**Density and mean nearest-neighbour distance, computed for crystals that contain hafnium**

For 14 crystals that contain hafnium, this entry gives density and mean nearest-neighbour distance as obtained from PBE calculations in SIESTA 5.4.2.

```
crystal,structure,density (g/cm³),mean nearest-neighbour distance (Å)
ZrHf,WC type,9.7,3.1673
Hf4TaNb3Re4,P2/m,14.2,2.8343
HfNiPb,half-Heusler,12.3,2.6884
Hf3Si2,P4/mbm,10.8,2.6370
HfSi2SnSe8,Pmmm,5.4,2.5467
HfGaP2F,P-6m2,5.6,2.3679
Ba2HfO4,I4/mmm,7.2,2.2698
Hf2TaWN2,P4mm,14.3,2.2692
Hf3CN,R-3,12.9,2.2646
HfTaC2,P4/nmm,13.4,2.2367
Hf3Nb5N8,Amm2,10.2,2.1979
Ca2HfGeO6,Fm-3m,5.8,2.0955
ZrHfO4,Pmma,6.4,2.0780
HfTiBC,Pmc2_1,9.2,2.0404
```

In this set, the mean nearest-neighbour distance does not follow the density in any recognizable way. Averaged over the 3 crystals that contain tantalum, the density is 14.0 g/cm³, against 8.7 g/cm³ for the rest.